# Computed density and volume per atom across crystals that contain fluorine

This table brings together the density and volume per atom of 9 crystals that contain fluorine. The numbers come from calculations with PBE in VASP 6.6.1. The mean atomic mass in the table is not a calculated result but follows directly from each formula.

```
crystal  structure  mean atomic mass (u)  density (g/cm³)  volume per atom (Å³)
Ta5F2           Pm                 134.7             14.4                 15.51
Hg2TeF2       Pbam                 113.4              9.9                 18.92
PbF2        I4/mmm                  81.7              8.9                 15.33
Bi3F         Im-3m                 161.5              8.8                 30.36
HoAuF4      I4/mmm                  73.0              7.5                 16.26
WCl4F2        I422                  51.9              5.4                 16.05
LuSc3F       Pm-3m                  65.8              5.2                 21.01
LaY4F       P4/mmm                  85.6              4.7                 30.12
MnF2          P4mm                  31.0              3.7                 13.72
```

Among these crystals, Ta5F2 has the highest density, at 14.4 g/cm³, while MnF2 has the lowest density, at 3.7 g/cm³. Sorting the table by density shows that the mean atomic mass mostly increases along with it, in the sense that a higher density tends to go with a higher mean atomic mass.

Not every crystal fits, though. Hg2TeF2 has a density of 9.9 g/cm³ against 8.8 g/cm³ for Bi3F, but its mean atomic mass, at 113.4 u, is lower than the 161.5 u of Bi3F. Bi3F is the less dense of the two even though its atoms are heavier. The reason is that they take up more room, with a volume per atom of 30.36 Å³ against 18.92 Å³ for Hg2TeF2. We also see an exception in HoAuF4 compared with LaY4F. At 7.5 g/cm³, HoAuF4 has a higher density than LaY4F (4.7 g/cm³), but a lower mean atomic mass (73.0 u against 85.6 u). Although the atoms of LaY4F are heavier than those of HoAuF4, LaY4F is less dense. This comes down to space: the volume per atom is 30.12 Å³ for LaY4F and 16.26 Å³ for HoAuF4. PbF2 and Bi3F have nearly the same density (8.9 g/cm³ and 8.8 g/cm³), but their values of mean atomic mass differ clearly: 81.7 u against 161.5 u.